# Mean nearest-neighbour distance and density across a set of crystals of space group P-6m2

For 17 crystals of space group P-6m2 we list here the mean nearest-neighbour distance and density, which were obtained from calculations with rev-vdW-DF2, carried out in VASP 6.6.1. The column of mean atomic masses is derived from the formulae and does not depend on the calculations. Whether all of these crystals can be made is not something these calculations can tell, and several of them are known only on paper.

```
crystal	mean atomic mass (u)	mean nearest-neighbour distance (Å)	density (g/cm³)
TiWTe4	124	2.76	7.8
ZnPbBiI	152	2.86	7.2
NbIN	78	2.30	6.6
Ga2SeSO	53	2.32	5.3
TaPt2MoSe8	108	2.57	8.5
WSnS4	72	2.51	5.9
TiMoTe2Se2	93	2.66	6.6
NbFeTe2S2	78	2.56	6.2
CdPbSe2	119	2.73	5.7
Fe2SeSO	48	2.20	5.7
TiWSe4	91	2.56	7.2
CrMoS4	46	2.35	4.5
GaB2N3	22	1.63	3.4
VWSe2S2	76	2.45	6.7
HfNbTe4	130	2.85	7.6
MoSbF	79	2.54	7.1
In2BiBr	130	2.93	5.7
```

The mean nearest-neighbour distances range from 1.63 Å for GaB2N3 up to 2.93 Å for In2BiBr. The mean atomic mass and the mean nearest-neighbour distance tend to go together: where the mean atomic mass is higher, the mean nearest-neighbour distance is mostly larger as well. A departure from this tendency is seen for NbIN and WSnS4. Of the two, NbIN has the higher mean atomic mass, 78 u compared with 72 u, whereas its mean nearest-neighbour distance, 2.30 Å, is smaller than the 2.51 Å of WSnS4.